# Table of Young's modulus, bulk modulus, lattice parameter c and Poisson's ratio for crystals of space group P2 that contain germanium

For 7 crystals of space group P2 that contain germanium, the table shows the Young's modulus, bulk modulus, lattice parameter c and Poisson's ratio. These were obtained from PET-OMat-S calculations in UPET.

```
crystal,Young's modulus (GPa),bulk modulus (GPa),c (Å),Poisson's ratio
ZnAgAuGeTe4,43,43,6.3665,0.33
Hf2WGeO8,73,129,5.8728,0.41
Si4GeSn3,86,56,5.9426,0.25
ZrTiSi2Ge2,198,116,6.2360,0.22
ZrHfTi2Si4Ge4,200,118,6.2198,0.22
HfMn3Fe3Ge6,204,131,5.0802,0.24
HfMn3Fe3SiGe5,213,136,5.0516,0.24
```

The lattice parameter c ranges from 5.0516 Å for HfMn3Fe3SiGe5 to 6.3665 Å for ZnAgAuGeTe4. The bulk modulus and the lattice parameter c tend to move in opposite directions. Where the bulk modulus is higher, the lattice parameter c is mostly smaller.

ZrTiSi2Ge2 and Si4GeSn3 go against this tendency. The bulk modulus of ZrTiSi2Ge2 is higher, 116 GPa against 56 GPa. Yet its lattice parameter c is larger, 6.2360 Å against 5.9426 Å. Among the crystals, 4 contain hafnium. Their mean lattice parameter c is 5.5561 Å, against 6.1817 Å for the rest.